### Computed values for crystals that contain nickel: volume per atom and formation energy

The following table contains the volume per atom and formation energy of 14 crystals that contain nickel. None of the values are measured. They were obtained from calculations with MACE-MPA-0 in MACE.

```
crystal      structure  volume per atom (Å³)  formation energy (eV/atom)
NiCuIr            P3m1                  12.7                        0.07
NiCu9            P-6m2                  11.9                        0.01
MnFe2CoNi8      P4/mmm                  11.2                       -0.08
InNi6As         P4/mmm                  12.3                       -0.13
LuCo4Ni          P-6m2                  13.5                       -0.17
Fe2CoNi2Pt3       Pmm2                  13.2                       -0.18
CoNi3Sn4          P2/m                  17.5                       -0.18
Ni3Te2          P2_1/m                  17.5                       -0.19
V3CoNi3Si           Pm                  11.6                       -0.26
Al2CoNi           P2/m                  12.3                       -0.33
Ni4SiGe3            Pm                  13.3                       -0.35
AlNi           WC type                  12.4                       -0.45
ErNiRuSi2        I-4m2                  15.7                       -0.87
CaNiBN          P4/nmm                  11.8                       -0.91
```

Sorting the crystals by volume per atom reveals no consistent pattern in their formation energy. Not all of these crystals are necessarily obtainable in practice, since calculations like these cannot show that, and some exist only on paper.